In this section I turn to 13 crystals of the CsCl type. Their Fermi velocity and density of states near the Fermi level, as listed below, come from calculations with PBEsol that I carried out in FLEUR MaX-R8.1. Before these calculations, I relaxed the structures with a different method, r2SCAN.

```
crystal  mean Fermi velocity (×10⁵ m/s)  DOS within 0.2 eV of the Fermi level (states/eV per atom)
TiSi                               2.52                                                       1.57
ZrCu                               2.92                                                       1.40
IrPb                               3.49                                                       1.38
InRh                               3.81                                                       0.57
MnSi                               4.13                                                       0.94
HfMo                               4.34                                                       1.79
ScAg                               4.35                                                       0.86
PbTe                               6.12                                                       0.63
VMo                                6.66                                                       0.69
SrTl                               7.76                                                       0.58
AlAg                               8.06                                                       0.45
AlPt                               9.36                                                       0.34
LiIn                              12.28                                                       0.30
```

By and large, Fermi velocity and density of states near the Fermi level run against each other in this table. A counterexample: HfMo (Fermi velocity 4.34 ×10⁵ m/s, density of states near the Fermi level 1.79 states/eV per atom) and IrPb (Fermi velocity 3.49 ×10⁵ m/s, density of states near the Fermi level 1.38 states/eV per atom). The Fermi velocity of HfMo is higher, yet its density of states near the Fermi level is higher. No crystal in the table exceeds LiIn in Fermi velocity (12.28 ×10⁵ m/s), and none falls below TiSi (2.52 ×10⁵ m/s). HfMo and ScAg have nearly the same Fermi velocity, 4.34 ×10⁵ m/s and 4.35 ×10⁵ m/s, but clearly different densities of states near the Fermi level: 1.79 states/eV per atom and 0.86 states/eV per atom.